### Calculated substitution energy and density of states near the Fermi level of point defects in crystals that contain aluminium

Listed here are 7 point defects in crystals that contain aluminium together with their substitution energy and density of states near the Fermi level, which were computed with PBEsol using Quantum ESPRESSO.

```
crystal	crystal structure	defect	substitution energy (eV)	DOS within 0.4 eV of the Fermi level (states/eV per atom)
Al4In2As5P	P3m1	Zn-doped, cell of 36 atoms	0.830	0.352
ZnAl4Pd	R-3m	In-doped, cell of 24 atoms	0.713	0.307
LaAl3Au	I4mm	Si-doped, cell of 25 atoms	0.128	0.269
Al3S4	Fd-3m	Pb-doped, cell of 28 atoms	1.719	0.214
Al10WMo	P312	Si-doped, cell of 36 atoms	0.386	0.203
Al3Pt2	P-3m1	Ni-doped, cell of 30 atoms	1.093	0.197
Al2In2PN3	Pmm2	Mg-doped, cell of 32 atoms	0.421	0.099
```

No evident connection between the density of states near the Fermi level and the substitution energy emerges from these data. Of all the crystals in the table, Zn-doped Al4In2As5P shows the highest density of states near the Fermi level (0.352 states/eV per atom) and Mg-doped Al2In2PN3 the lowest (0.099 states/eV per atom).

Each defect is taken as neutral, and its energy is referred to the pure elements as the source and sink of atoms.